# The formation energy, effective hole mass, lattice parameter a and band gap of crystals of space group P-3m1 that contain tellurium

Calculations with rev-vdW-DF2 in VASP supplied the formation energy, effective hole mass, lattice parameter a and band gap of the 8 crystals of space group P-3m1 that contain tellurium shown in the table.

| crystal | formation energy (eV/atom) | hole mass (mₑ) | a (Å) | band gap (eV) |
|---|---|---|---|---|
| Mg2Al2Te2S3 | −1.084 | 0.343 | 3.949 | 2.1 |
| Mg2Ga2Te2S3 | −0.948 | 0.254 | 3.957 | 1.1 |
| Mg2In2Te2S3 | −0.862 | 0.251 | 4.067 | 1.0 |
| Y2Ge2Te5 | −0.791 | 0.570 | 4.297 | 0.9 |
| Lu2Ge2Te5 | −0.735 | 0.914 | 4.253 | 0.9 |
| MoTeSe | −0.442 | 1.268 | 3.418 | 0.4 |
| SnBi4Te7 | −0.244 | 0.080 | 4.438 | 0.3 |
| W2Te3Se | −0.155 | 0.675 | 3.476 | 0.6 |

Of all entries, the largest band gap belongs to Mg2Al2Te2S3 (2.1 eV) and the smallest band gap to SnBi4Te7 (0.3 eV). A larger band gap tends to go with a lower formation energy, although not in every case.

Take W2Te3Se and MoTeSe. The band gap of W2Te3Se is larger, 0.6 eV against 0.4 eV, but its formation energy, −0.155 eV/atom, is higher than that of MoTeSe, −0.442 eV/atom. Averaged over the 3 crystals that contain sulfur, the band gap is 1.4 eV, compared with 0.6 eV for the remaining entries.